**The outward shift of the neighbours and defect formation energy of selected point defects in crystals that contain aluminium, as calculated**

What follows is a table of outward shift of the neighbours and defect formation energy for 12 point defects in crystals that contain aluminium, computed with SevenNet at the SevenNet-0 level.

\begin{tabular}{lrrrr}
\hline
crystal & crystal structure & defect & mean outward shift of neighbours (Å) & defect formation energy (eV) \\
\hline
GaAl3N4 & P3m1 & Ga-on-Al antisite (site 1 of 3), cell of 32 atoms & 0.051 & 1.9 \\
Al2GaAs3 & Cc & Al-on-Ga antisite, cell of 36 atoms & -0.015 & -0.3 \\
AlGaInSb3 & Imm2 & In-on-Ga antisite, cell of 30 atoms & 0.130 & 0.1 \\
MgAl2 & Cmcm & Al vacancy (next to 8 Al and 4 Mg), cell of 35 atoms & -0.044 & 0.3 \\
Al3In2N5 & R-3m & N vacancy (site 3 of 3), cell of 39 atoms & 0.084 & 4.5 \\
Al3AsP2 & C222 & As-on-Al antisite (next to 2 As and 2 P), cell of 24 atoms & 0.064 & 1.6 \\
Hf2AlPt2Sb & I-42d & Sb-on-Al antisite, cell of 24 atoms & 0.097 & 0.3 \\
Al4GaAsP4 & Cm & Al-on-P antisite (site 2 of 4), cell of 30 atoms & 0.187 & 2.8 \\
Al2AsP & R3m & Al-on-P antisite, +4.5\% biaxial strain in the (0001) plane, cell of 28 atoms & 0.170 & 2.4 \\
Al4Sb2AsP & R3m & Al-on-Sb antisite (site 2 of 2), cell of 32 atoms & -0.086 & 1.4 \\
Al2O3 & C2/m & O vacancy (site 1 of 3), cell of 29 atoms & -0.067 & 2.3 \\
Al8SbAs7 & Pm & Sb-on-As antisite (site 6 of 7), cell of 32 atoms & 0.148 & 0.8 \\
\hline
\end{tabular}

The defect formation energy ranges from −0.3 eV for the Al-on-Ga antisite in Al2GaAs3 up to 4.5 eV for the N vacancy in Al3In2N5. In this table, the defect formation energy and the outward shift of the neighbours show no clear relation to each other. The 4 crystals that contain antimony have a mean defect formation energy of 0.7 eV, compared with 1.9 eV for the rest. Only neutral defects are included, and their energies are stated for atoms exchanged with the pure elements.